Chlorine-doped crystals: calculated maximum gap near the Fermi level, change in volume per atom and distance to the site's neighbours

I ran LDA calculations in the unnamed code for 9 chlorine-doped crystals, and the table below gives the maximum gap near the Fermi level, change in volume per atom and distance to the site's neighbours that came out of them.

```
crystal,crystal structure,defect,max. gap near the Fermi level (eV),change in volume (%),mean distance to neighbours (Å)
W2Se3S,P3m1,"Cl-doped, cell of 24 atoms",0.4,-0.7,2.470
In2O3,Pbcn,"Cl-doped, cell of 40 atoms",0.9,3.5,2.492
Y2O3,R-3c,"Cl-doped, cell of 30 atoms",4.3,3.8,2.676
ZnO,wurtzite,"Cl-doped, cell of 36 atoms",0.8,3.7,2.354
LaYO3,P-3m1,"Cl-doped, cell of 30 atoms",3.5,3.8,2.592
La2O3,C2/m,"Cl-doped, −2.4% biaxial strain in the (10-10) plane, cell of 40 atoms",3.4,3.3,2.724
Cs2Nb2I3Br3,Amm2,"Cl-doped, cell of 30 atoms",0.7,-1.3,2.573
Be2Cd2HgTe5,R3m,"Cl-doped, cell of 30 atoms",0.7,-2.5,2.790
Li3PSeS3,Cm,"Cl-doped, cell of 64 atoms",1.1,0.2,2.409
```

The maximum gap near the Fermi level ranges from 0.4 eV for Cl-doped W2Se3S up to 4.3 eV for Cl-doped Y2O3. The maximum gap near the Fermi level and the change in volume per atom broadly go together here, so that a larger maximum gap near the Fermi level usually comes with a larger change in volume per atom. Not every pair fits, though. Cl-doped La2O3 has a maximum gap near the Fermi level of 3.4 eV and Cl-doped ZnO one of 0.8 eV, so Cl-doped La2O3 is the one with the larger maximum gap near the Fermi level, and still its change in volume per atom of 3.3 % is smaller than the 3.7 % of Cl-doped ZnO.